### Mean nearest-neighbour distance and density of crystals of space group P3m1

This record gives calculated mean nearest-neighbour distance and density for 11 crystals of space group P3m1. The calculations were run in UPET 0.3.1 with PET-OMAD-S. The mean atomic mass listed was obtained from the formula of each crystal. The results said nothing about whether all of these crystals could be made. Several were purely hypothetical.

| crystal | mean nearest-neighbour distance (Å) | mean atomic mass (u) | density (g/cm³) |
|---|---|---|---|
| Ga2In3BN6 | 1.912 | 48.23 | 6.4 |
| Ge4SnC3 | 1.969 | 55.66 | 5.9 |
| HfSiC2 | 1.981 | 57.65 | 7.4 |
| Si4Ge2SnC3 | 2.009 | 41.23 | 4.5 |
| Sc2GaN3 | 2.017 | 33.61 | 4.2 |
| TaVWC3 | 2.136 | 75.29 | 12.5 |
| LaYO3 | 2.329 | 55.16 | 6.2 |
| ZnCd2HgSe2S2 | 2.479 | 89.11 | 5.9 |
| Mg2Cd4Se5S | 2.580 | 77.10 | 4.8 |
| AlIn7Sb5P3 | 2.644 | 95.78 | 5.3 |
| GaInBi2 | 2.790 | 150.63 | 7.2 |

The largest mean nearest-neighbour distance in the table belonged to GaInBi2, at 2.790 Å, and the smallest to Ga2In3BN6, at 1.912 Å. Crystals with a higher mean atomic mass generally had a larger mean nearest-neighbour distance as well. The trend did not hold for Ge4SnC3 compared with Sc2GaN3. Although Ge4SnC3 had the higher mean atomic mass (55.66 u versus 33.61 u), its mean nearest-neighbour distance (1.969 Å) was smaller than that of Sc2GaN3 (2.017 Å).